Ionisation energy, band gap and electron affinity of sheets that contain molybdenum

The table below lists 13 sheets that contain molybdenum. For each crystal it gives the ionisation energy, band gap and electron affinity. All values were calculated with HSE06 in VASP. The crystal structures were relaxed before these calculations. This was done with another method, PBE+D3(BJ).

| crystal | form | ionisation energy (eV) | band gap (eV) | electron affinity (eV) |
|---|---|---|---|---|
| WMoSe4 | 4 layers | 5.273 | 1.41 | 3.9 |
| MoTe4Br | 2 layers | 5.298 | 1.43 | 3.9 |
| WMoO4 | 3 layers | 6.938 | 1.52 | 5.4 |
| WMoS4 | 3 layers | 5.644 | 1.59 | 4.1 |
| Mo2TeS3 | 2 layers | 6.271 | 1.63 | 4.6 |
| WMoTe4 | single layer | 5.090 | 1.65 | 3.4 |
| MoSe2 | turned 180°, Se over a hollow | 5.495 | 1.74 | 3.8 |
| WMoTe2Se2 | single layer | 5.236 | 1.79 | 3.4 |
| MoTeSe | single layer | 5.354 | 1.85 | 3.5 |
| MoS2 | turned 180°, S over S | 6.117 | 2.17 | 3.9 |
| WMo2S6 | single layer | 6.239 | 2.21 | 4.0 |
| WMo3S8 | single layer | 6.303 | 2.40 | 3.9 |
| W3MoS8 | single layer | 6.169 | 2.46 | 3.7 |

A pattern appears when we sort by electron affinity. As the electron affinity becomes larger, the ionisation energy mostly becomes higher. Some crystals may break the pattern. Be careful with this trend. For WMoSe4, the electron affinity is 3.9 eV and the ionisation energy is 5.273 eV. For W3MoS8, the electron affinity is 3.7 eV and the ionisation energy is 6.169 eV. Here the larger electron affinity comes with an ionisation energy that is lower.